12 crystals that contain zinc, each with its formation energy, mean nearest-neighbour distance, density and effective hole mass. The numbers come from my PBEsol calculations in GPAW 26.7.0.

| crystal | structure | formation energy (eV/atom) | mean nearest-neighbour distance (Å) | density (g/cm³) | hole mass (mₑ) |
|---|---|---|---|---|---|
| Zn2HgSe3 | Imm2 | -0.514 | 2.47 | 6.47 | 0.10 |
| NaZnP | half-Heusler | -0.230 | 2.62 | 3.58 | 0.15 |
| Zn5Te4Se | Imm2 | -0.446 | 2.55 | 5.72 | 0.20 |
| Zn2Cd2Se3S | Fmm2 | -0.630 | 2.43 | 5.36 | 0.20 |
| Zn2Cd2Te2SeS | P3m1 | -0.508 | 2.49 | 5.55 | 0.20 |
| ZnHgSnSe3S | P1 | -0.398 | 2.43 | 5.96 | 0.24 |
| Zn3CdSeS3 | P3m1 | -0.724 | 2.35 | 4.72 | 0.35 |
| MgZn4CdO6 | R3 | -1.575 | 1.98 | 5.50 | 0.48 |
| ZnBeGaCuS4 | I-4 | -0.782 | 2.18 | 3.97 | 0.50 |
| LiZnPTe2Se2 | C2 | -0.328 | 2.37 | 4.53 | 0.58 |
| ZnCdSnO3 | Pmm2 | -1.100 | 2.02 | 5.60 | 0.95 |
| Mg4ZnCdO6 | P2/m | -2.210 | 2.12 | 5.10 | 1.08 |

- Mg4ZnCdO6 has the largest effective hole mass in the table, 1.08 mₑ. Zn2HgSe3 has the smallest, 0.10 mₑ.
- Where the effective hole mass is larger, the mean nearest-neighbour distance is mostly smaller.
- Zn5Te4Se and Zn2HgSe3 go against this. Zn5Te4Se has the larger effective hole mass (0.20 mₑ against 0.10 mₑ), yet its mean nearest-neighbour distance is larger: 2.55 Å against 2.47 Å.
- I see one more departure in LiZnPTe2Se2 and MgZn4CdO6. Although LiZnPTe2Se2 has the larger effective hole mass at 0.58 mₑ (MgZn4CdO6: 0.48 mₑ), the mean nearest-neighbour distance of LiZnPTe2Se2 is larger, at 2.37 Å compared with 1.98 Å for MgZn4CdO6.

Not all of these crystals are known to be makeable. Some are only hypothetical, and calculations like these do not settle the question.